## Volume per atom, density and band gap of crystals that contain sodium

For 12 crystals that contain sodium, the volume per atom, density and band gap were calculated with r2SCAN using VASP, and the results are collected in the table below. The mean atomic mass listed here requires no calculation beyond averaging the atomic masses in the formula.

```
crystal                   volume per atom (Å³)  mean atomic mass (u)  density (g/cm³)  band gap (eV)
NaPb5 (P-42_1m)                          33.48                176.50              8.8           0.00
NaBr (P6_3/mmc)                          31.74                 51.45              2.7           4.69
KNa5Sb2 (P3m1)                           31.29                 49.70              2.6           0.88
NaPb3 (P4/mmm)                           29.22                161.15              9.2           0.00
NaSrInHg (P4/mmm)                        29.07                106.50              6.1           0.00
Cs2NaVCl6 (Fm-3m)                        27.56                 55.25              3.3           0.00
Na2S (Pnma)                              21.06                 26.01              2.1           2.94
NaAu2 (cubic Laves)                      20.16                138.98             11.4           0.00
NaTaO3 (R-3c)                            11.83                 50.39              7.1           3.21
NaWO3 (cubic perovskite)                 11.74                 50.97              7.2           0.00
Na2NbVO6 (Fm-3m)                         11.24                 28.58              4.2           0.87
NaCo2CuO4 (C2/m)                          9.07                 33.55              6.1           0.88
```

In terms of density, NaAu2 (11.4 g/cm³) and Na2S (2.1 g/cm³) mark the two ends of the range. There is a general tendency for the density to be higher where the mean atomic mass is higher, although the pattern is not strict. An exception is NaBr compared with NaCo2CuO4: although the mean atomic mass of NaBr is higher (51.45 u against 33.55 u), its density is lower (2.7 g/cm³ against 6.1 g/cm³). Although its atoms are heavier, NaBr is the less dense of the two because they take up more room, 31.74 Å³ per atom against 9.07 Å³ for NaCo2CuO4. Another exception is found in Cs2NaVCl6 and NaTaO3. Although Cs2NaVCl6 has the higher mean atomic mass, at 55.25 u compared with 50.39 u, its density is lower, being 3.3 g/cm³ against 7.1 g/cm³ for NaTaO3. The less dense crystal is Cs2NaVCl6, even though its atoms are heavier than those of NaTaO3. This is because they take up more space (27.56 Å³ per atom, compared with 11.83 Å³). NaBr and NaWO3 are practically level in mean atomic mass, with 51.45 u and 50.97 u, yet their density differs clearly, being 2.7 g/cm³ for the former and 7.2 g/cm³ for the latter.